Calculations with SevenNet 0.13.0 at the SevenNet-0 level supply the mean nearest-neighbour distance and surface energy of the 8 films that contain zinc assembled in the table.

\begin{tabular}{lrrrr}
\hline
crystal & crystal structure & film & mean nearest-neighbour distance (Å) & surface energy (J/m²) \\
\hline
Zn5HgTe6(010) & Cm & 19.5 Å & 2.67 & 0.2 \\
MgZn2Te3(11-20) & P3m1 & 8.9 Å & 2.66 & 0.2 \\
Zn2CrTe3(010) & Imm2 & 6.6 Å & 2.64 & 0.2 \\
MgZnSe2(11-20) & R3m & 8.3 Å & 2.47 & 0.4 \\
ZnHgS2(11-20) & R3m & 7.9 Å & 2.37 & 0.2 \\
Zn2BeSe2S(11-20) & P3m1 & 5.7 Å & 2.26 & 0.2 \\
ZnCdO2(010) & Pmc2\_1 & 18.0 Å & 2.04 & 0.7 \\
ScZnAlO4(11-20) & R3m & 6.4 Å & 1.90 & 1.0 \\
\hline
\end{tabular}

The largest mean nearest-neighbour distance in the set belongs to Zn5HgTe6(010) (2.67 Å), and the smallest to ScZnAlO4(11-20) (1.90 Å). In most of these crystals a larger mean nearest-neighbour distance is matched by a lower surface energy, although this holds as a tendency rather than a rule. One departure from the trend concerns MgZnSe2(11-20) and Zn2BeSe2S(11-20). Although the mean nearest-neighbour distance of MgZnSe2(11-20) is larger, at 2.47 Å compared with 2.26 Å, its surface energy is higher, 0.4 J/m² against 0.2 J/m².